### Crystals that contain magnesium and their calculated band gap and minimum optical phonon frequency

We collect here the band gap and minimum optical phonon frequency of 9 crystals that contain magnesium. Each value was computed with PBE using GPAW 26.7.0.

```
crystal        structure  band gap (eV)  min. optical phonon at Γ (cm⁻¹)
Li2MgTl          Heusler            0.0                            126.8
Mg2PCl               R3m            0.3                             68.8
MgZnIn4O8          F-43m            1.5                             79.8
Li4Mg2GaAu           R3m            0.0                             61.9
Mg2Si       antifluorite            0.2                            256.3
MgCu2Se2           P-4m2            0.0                             43.7
RbMg2AsS           I-4m2            0.9                             46.8
SrMg2N2            P-3m1            1.7                            133.0
Mg2Pb       antifluorite            0.0                            165.9
```

The minimum optical phonon frequency and the band gap do not appear to be related in any clear way in these data.